### Calculated electron affinity, ionisation energy and minimum direct gap for films that contain oxygen

Listed here are 7 films that contain oxygen together with their electron affinity, ionisation energy and minimum direct gap, each obtained from a PBEsol calculation in SIESTA. The geometries are taken from an earlier relaxation carried out with PBE.

| crystal | crystal structure | film | electron affinity (eV) | ionisation energy (eV) | minimum direct gap (eV) |
|---|---|---|---|---|---|
| Sr2ZnWO6(010) | P2_1/c | 8.5 Å | 3.28 | 5.428 | 2.158 |
| MgNb2O6(100) | P-42_1m | 4.8 Å | 4.11 | 8.025 | 3.911 |
| InCu3O2(0001) | R-3m | 13.1 Å | 4.03 | 4.452 | 0.423 |
| GaInO3(0001) | R-3 | 19.1 Å | 4.76 | 6.198 | 1.464 |
| TiO2(010) | Pbca | 4.6 Å | 4.65 | 7.972 | 3.356 |
| Sc2Si2O7(110) | C2/m | 15.4 Å | 3.20 | 7.085 | 3.963 |
| Ba2ZnMoO6(110) | Fm-3m | 11.6 Å | 3.29 | 5.175 | 1.883 |

Crystals with a higher ionisation energy tend to have a larger minimum direct gap as well, though the trend is not strict. Compare MgNb2O6(100) with Sc2Si2O7(110). The former has the higher ionisation energy, 8.025 eV against 7.085 eV, but its minimum direct gap is smaller, 3.911 eV against 3.963 eV. The largest minimum direct gap in the set belongs to Sc2Si2O7(110) (3.963 eV), and the smallest belongs to InCu3O2(0001) (0.423 eV).